The table covers 13 crystals that contain aluminium. Its columns give the volume per atom and density, as calculated with PBE+rVV10L in VASP 6.6.1.

\begin{tabular}{lrrr}
\hline
crystal & structure & volume per atom (Å³) & density (g/cm³) \\
\hline
GaAlN2 & R3m & 11.121 & 4.7 \\
Sc4AlInN6 & Cmmm & 11.287 & 5.0 \\
Y2AlN3 & P-3m1 & 12.542 & 5.4 \\
InAlN2 & P3m1 & 13.153 & 5.4 \\
AlCu & Pmmn & 13.584 & 5.5 \\
Ti2AlRu & P3m1 & 15.778 & 5.9 \\
AlAg & Pmmn & 16.596 & 6.7 \\
Al2Pt & antifluorite & 17.396 & 7.9 \\
AlP & zinc blende & 20.715 & 2.3 \\
LiLu4AlS8 & F-43m & 22.458 & 5.2 \\
GaAlAs2 & R3m & 23.402 & 4.4 \\
Al5Ga2InSb2As6 & Pm & 25.549 & 4.4 \\
Sr5AlHg4 & P4/mmm & 31.218 & 6.7 \\
\hline
\end{tabular}

These crystals show no clear trend in the density with the volume per atom. Density follows from two quantities: the mean atomic mass and the volume per atom. The first divided by the second, with u and Å³ as units, gives g/cm³ after multiplication by 1.6605. The mean volume per atom is 12.026 Å³ for the 4 crystals that contain nitrogen. It is 20.744 Å³ for the rest.